### The effective electron mass, lattice parameter b and lattice parameter c of crystals of space group P2/c that contain oxygen from calculation

Below are the effective electron mass, lattice parameter b and lattice parameter c of 6 crystals of space group P2/c that contain oxygen. They were calculated, not measured. The method was WC, and the program was SIESTA.

```
crystal  electron mass (mₑ)  b (Å)   c (Å)
NbAlO4                1.354   5.45  4.8833
MnWO4                 1.710   5.72  4.9910
ZnWO4                 1.366   5.72  4.9339
NiWO4                 0.855   5.64  4.9144
GeSnO4                0.162   5.56  5.0486
LaTaO4                1.557   5.68  5.4610
```

The effective electron mass ranges from 0.162 mₑ for GeSnO4 to 1.710 mₑ for MnWO4. Where the effective electron mass is larger, the lattice parameter b is mostly larger too. An exception appears with NbAlO4 and NiWO4. With 1.354 mₑ, NbAlO4 has the larger effective electron mass, while NiWO4 has 0.855 mₑ. The lattice parameter b of NbAlO4, 5.45 Å, is smaller than the 5.64 Å of NiWO4.